For 9 point defects in crystals that contain aluminium I computed the change in volume per atom, distance to the site's neighbours and density of states near the Fermi level using PBE as implemented in VASP 6.6.1. The values are collected below.

| crystal | crystal structure | defect | change in volume (%) | mean distance to neighbours (Å) | DOS within 0.4 eV of the Fermi level (states/eV per atom) |
|---|---|---|---|---|---|
| MgAl3B8 | P6/mmm | 12.5% C | 3.19 | 1.747 | 0.142 |
| Al4CuRu | R-3m | 14.3% Zn | 0.68 | 2.617 | 0.399 |
| AlNi | CsCl type | Hg-doped, cell of 32 atoms | 1.99 | 2.634 | 0.448 |
| AlInSbN | R3m | Te-doped, cell of 28 atoms | 0.75 | 2.747 | 0.234 |
| MgAlAu2 | P6_3/mmc | Sn-doped, cell of 32 atoms | 1.67 | 2.805 | 0.234 |
| ZnAl2 | P-3m1 | 5.56% Ga, −3% biaxial strain in the (0001) plane | 0.45 | 2.820 | 0.325 |
| TaNb3Al12 | Pmmm | Zr-doped, cell of 32 atoms | 1.22 | 2.868 | 0.201 |
| Al | fcc | 12.5% In | 8.36 | 2.934 | 0.412 |
| AlGa | Aem2 | Pb-doped, cell of 32 atoms | 0.56 | 3.232 | 0.277 |

As far as I can tell, the density of states near the Fermi level and the distance to the site's neighbours vary independently in this table. The highest density of states near the Fermi level here belongs to Hg-doped AlNi, at 0.448 states/eV per atom. At the other end is MgAl3B8 with 12.5% C, with 0.142 states/eV per atom.